Calculated values of effective electron mass, band gap and effective hole mass for 6 crystals that contain oxygen follow. Method: r2SCAN+rVV10. Program: VASP. The crystal structures were relaxed beforehand with PBE. The formula, not the calculation, gives the mean atomic mass.

\begin{tabular}{lrrrr}
\hline
crystal & electron mass (mₑ) & mean atomic mass (u) & band gap (eV) & hole mass (mₑ) \\
\hline
Mg2Sn3O8 (P6\_3mc) & 0.29 & 40.98 & 2.470 & 3.16 \\
GeO2 (P6\_322) & 0.45 & 34.88 & 3.525 & 2.54 \\
LuYAl2O6 (P4/mmm) & 0.47 & 41.38 & 3.462 & 0.76 \\
AlInCu2O4 (P2/m) & 0.55 & 41.61 & 1.221 & 1.22 \\
Si3GeO8 (P3) & 0.61 & 23.74 & 4.999 & 1.93 \\
NaLuTi2O6 (Amm2) & 1.87 & 38.97 & 2.867 & 1.50 \\
\hline
\end{tabular}

Where the band gap is larger, the mean atomic mass is mostly lower. The tendency fails for LuYAl2O6 compared with Mg2Sn3O8: band gap 3.462 eV against 2.470 eV, yet mean atomic mass 41.38 u against 40.98 u, so its mean atomic mass is higher despite its larger band gap.